Mean nearest-neighbour distance, density of states near the Fermi level and Fermi velocity computed for crystals of four elements

This entry recorded the mean nearest-neighbour distance, density of states near the Fermi level and Fermi velocity of 12 crystals of four elements. All values were calculated at the PBEsol level with VASP.

```
crystal,mean nearest-neighbour distance (Å),DOS within 0.2 eV of the Fermi level (states/eV per atom),mean Fermi velocity (×10⁵ m/s)
CrMoSiC (R3m),2.138,0.83,3.1
TaNbCN (R3m),2.179,0.30,7.9
ZrMoCN (P3m1),2.214,0.69,3.3
MoSnPbC (P3m1),2.244,0.64,4.6
ZrHfGeN (R3m),2.376,0.41,6.1
MnCoNiGe (F-43m),2.464,0.94,2.9
CdSiSbP (R3m),2.473,0.57,3.8
GaAuTeSe (R3m),2.500,0.19,4.0
TiNiPtRu (P4mm),2.566,1.08,2.1
TiAlCuIr (F-43m),2.615,0.84,2.7
AlGaPdPt (P4mm),2.637,0.39,8.1
AuBiTeSe (R3m),2.866,0.32,7.7
```

- The highest Fermi velocity was calculated for AlGaPdPt, at 8.1 ×10⁵ m/s, and the lowest Fermi velocity for TiNiPtRu, at 2.1 ×10⁵ m/s.
- Crystals with a higher Fermi velocity tended to have a lower density of states near the Fermi level.
- An exception was AlGaPdPt: its Fermi velocity of 8.1 ×10⁵ m/s was higher than the 4.0 ×10⁵ m/s of GaAuTeSe, yet its density of states near the Fermi level, 0.39 states/eV per atom, was higher than that of GaAuTeSe, 0.19 states/eV per atom.